Calculated maximum zone-centre phonon frequency without LO shift, bulk modulus and longitudinal speed of sound for crystals of space group Pmm2 that contain silicon

This table covers 14 crystals of space group Pmm2 that contain silicon. Listed are maximum zone-centre phonon frequency without LO shift, bulk modulus and longitudinal speed of sound, calculated at the PET-OMat-S level with UPET 0.3.1. Mean atomic mass is taken from the formula and is not an output of the calculations.

```
crystal,mean atomic mass (u),"max. phonon at Γ, no LO shift (cm⁻¹)",bulk modulus (GPa),longitudinal speed of sound (km/s)
PdIrSi2,89,385.6,183.68,5.102
Si5Pb3,95,451.0,49.19,3.329
ZrNbSiGe,71,339.4,130.65,5.253
TiTaV2Si4,55,425.0,158.90,5.837
TiNbSi2,49,404.9,143.58,6.519
IrMoSiGe,97,337.0,209.15,5.060
CoPtSiGe,89,370.0,173.51,4.831
Ti2TaNbSi8,50,441.3,143.11,6.715
Ti3MoSi4,44,423.9,150.08,6.899
NiPdSi2,55,373.6,159.82,5.716
CoIrSiGe,88,327.2,182.95,5.073
TiTaW2Si4,89,408.7,178.90,5.206
Ni3Cu3Si2,53,332.4,176.65,5.639
Ti2NbMoSi4,50,419.3,143.29,6.290
```

Longitudinal speed of sound and mean atomic mass tend to move in opposite directions: where longitudinal speed of sound is higher, mean atomic mass is usually lower. The tendency does not hold for TiTaW2Si4 and CoIrSiGe. With longitudinal speed of sound values of 5.206 km/s and 5.073 km/s, the mean atomic mass of TiTaW2Si4 is higher: 89 u against 88 u.